### Films with (100) faces and their surface energy, density of states near the Fermi level and mean nearest-neighbour distance

The surface energy, density of states near the Fermi level and mean nearest-neighbour distance shown here for 13 films with (100) faces were obtained by calculation, with PBE as the method and VASP 6.6.1 as the program.

```
crystal         crystal structure    film  surface energy (J/m²)  DOS within 0.2 eV of the Fermi level (states/eV per atom)  mean nearest-neighbour distance (Å)
CoAuAs2S2(100)               P2_1   5.9 Å                  0.411                                                        0.6                               2.3107
TiIrO4(100)                 I-4m2   3.9 Å                  0.528                                                        0.5                               1.8750
CaMg(100)                    Cmmm   5.9 Å                  0.624                                                        1.1                               3.3367
LaPd2Sb2(100)              P4/nmm   7.1 Å                  0.759                                                        0.6                               2.7769
Al5Ni(100)                   C2/m  13.3 Å                  0.800                                                        0.5                               2.5933
HfWO4(100)                   Cmmm  10.2 Å                  0.967                                                        0.5                               1.9779
NiSb2(100)                   Pnnm  10.4 Å                  0.969                                                        0.4                               2.5025
TiGaSb(100)                  Fdd2   4.0 Å                  0.974                                                        0.6                               2.6342
Hf3WO8(100)                  Cmmm  10.2 Å                  1.123                                                        0.7                               1.9932
LaIrSi3(100)                 I4mm   6.4 Å                  1.221                                                        0.4                               2.5365
CoNiSi4(100)                 C2/m  18.6 Å                  1.256                                                        0.2                               2.3038
Fe2As(100)                 P4/nmm   9.2 Å                  1.328                                                        0.9                               2.4188
Ni3Pt2(100)                  C2/m   7.5 Å                  2.051                                                        1.6                               2.5567
```

The surface energy spans from 0.411 J/m² for CoAuAs2S2(100) up to 2.051 J/m² for Ni3Pt2(100). If we set the density of states near the Fermi level against the surface energy, no clear pattern emerges for these crystals.